## A table of crystals of space group R3 that contain oxygen with their volume per atom and lattice parameter c

The table covers 11 crystals of space group R3 that contain oxygen. Its columns give the volume per atom and lattice parameter c, computed with PET-OMAD-S+D3(BJ) in UPET 0.3.1. One column is different: the mean atomic mass is taken from the formula, not from the calculations.

| crystal | mean atomic mass (u) | volume per atom (Å³) | c (Å) |
|---|---|---|---|
| La3ScO6 | 56 | 16.91 | 16.3674 |
| Sc3InO6 | 35 | 11.62 | 14.1517 |
| Sc2TiGeO6 | 31 | 11.44 | 14.3364 |
| Li2BiSbO6 | 44 | 11.43 | 14.0412 |
| NaLiNb2O6 | 31 | 11.08 | 13.7003 |
| NaLiTaNbO6 | 40 | 11.05 | 13.6669 |
| Li2VBiO6 | 37 | 10.49 | 13.6794 |
| NaLiTaVO6 | 36 | 10.35 | 13.3928 |
| Ga3InO6 | 42 | 10.26 | 13.5951 |
| Li2TaNbO6 | 38 | 10.23 | 13.7154 |
| Al2GaInO6 | 33 | 9.56 | 13.2419 |

La3ScO6 has the largest volume per atom in the table, at 16.91 Å³. Al2GaInO6 has the smallest volume per atom, at 9.56 Å³. On the whole, a crystal with a larger lattice parameter c also has a larger volume per atom. This is a tendency, not a law.

Li2TaNbO6 and NaLiTaNbO6 break the pattern. With 13.7154 Å against 13.6669 Å, Li2TaNbO6 has the larger lattice parameter c. Its volume per atom of 10.23 Å³ is smaller than the 11.05 Å³ of NaLiTaNbO6. The mean volume per atom is 13.32 Å³ for the 3 crystals that contain scandium, and 10.56 Å³ for the rest.